Calculations with PBEsol in GPAW 26.7.0 were carried out for 10 crystals of space group P-4m2 that contain indium. The table gives the resulting formation energy and density of states near the Fermi level. The mean atomic mass listed in the table is not a result of the calculations but follows directly from the chemical formula.

```
crystal      formation energy (eV/atom)  DOS within 0.2 eV of the Fermi level (states/eV per atom)  mean atomic mass (u)
KNa3Al2In2                         0.04                                                      0.195                  49.0
Sr3Sc3In2C2                       −0.10                                                      0.964                  65.1
Mn3In2Co3                          0.20                                                      0.751                  71.4
In2Cu2SnSb                        −0.01                                                      0.333                  99.5
CeZn2In3Rh                        −0.35                                                      1.147                 102.6
In2Ag2SnSb                         0.00                                                      0.374                 114.3
CeIn3Ag2Rh                        −0.19                                                      1.420                 114.7
CeIn3Hg2Rh                        −0.36                                                      1.229                 141.2
In2Au2SnSb                        −0.16                                                      0.394                 144.0
LuMgIn3Tl3                        −0.13                                                      0.508                 144.6
```

In general, the density of states near the Fermi level is lower where the formation energy is higher, with some exceptions. One departure from the trend concerns Mn3In2Co3 and In2Cu2SnSb. With a formation energy of 0.20 eV/atom, Mn3In2Co3 lies above In2Cu2SnSb at −0.01 eV/atom, but its density of states near the Fermi level, 0.751 states/eV per atom, is higher than that of In2Cu2SnSb, 0.333 states/eV per atom.